### Data set: formation energy and volume per atom of crystals of four elements

For 11 crystals of four elements, we report the formation energy and volume per atom as obtained from calculations with PBEsol, run in the unnamed code. The mean atomic mass in the table is not a result of the calculations but follows directly from the chemical formula.

```
crystal	structure	mean atomic mass (u)	formation energy (eV/atom)	volume per atom (Å³)
Ti12TlCd2Sn	P-6m2	70	-0.100	17.364
Ba2YNbO6	P4/mmm	55	-3.064	14.997
Ni2BiAsP2	P2_1	77	-0.226	15.970
ScGaP2O8	P-4	25	-2.513	17.198
YSc2AlO6	P-6m2	30	-3.277	12.147
CsKOs4O12	I-4m2	62	-1.292	14.303
Cd3BrCl3F2	Fmm2	62	-1.318	27.416
ZrTiPb2O6	P2_1/c	65	-2.435	12.949
La2MnZnO6	R-3	49	-2.661	11.573
Ge2SnPb2C	I-4m2	115	0.707	25.963
SrLaZr2O6	I-42m	50	-3.300	13.694
```

The formation energies and volumes per atom in the table broadly rise together, so that a crystal with a higher formation energy usually also has a larger volume per atom. One departure from this trend is CsKOs4O12: its formation energy of -1.292 eV/atom is higher than that of ScGaP2O8 (-2.513 eV/atom), yet its volume per atom, 14.303 Å³, is smaller than the 17.198 Å³ of ScGaP2O8. The same kind of departure appears when ZrTiPb2O6 is compared with Ba2YNbO6. The formation energy of ZrTiPb2O6 is higher, at -2.435 eV/atom versus -3.064 eV/atom, while its volume per atom is smaller, at 12.949 Å³ versus 14.997 Å³. Taken together, the 7 crystals in the table that contain oxygen reach a mean volume per atom of 13.837 Å³, while the others average 21.678 Å³. The volume per atom is largest for Cd3BrCl3F2, with 27.416 Å³, and smallest for La2MnZnO6, with 11.573 Å³.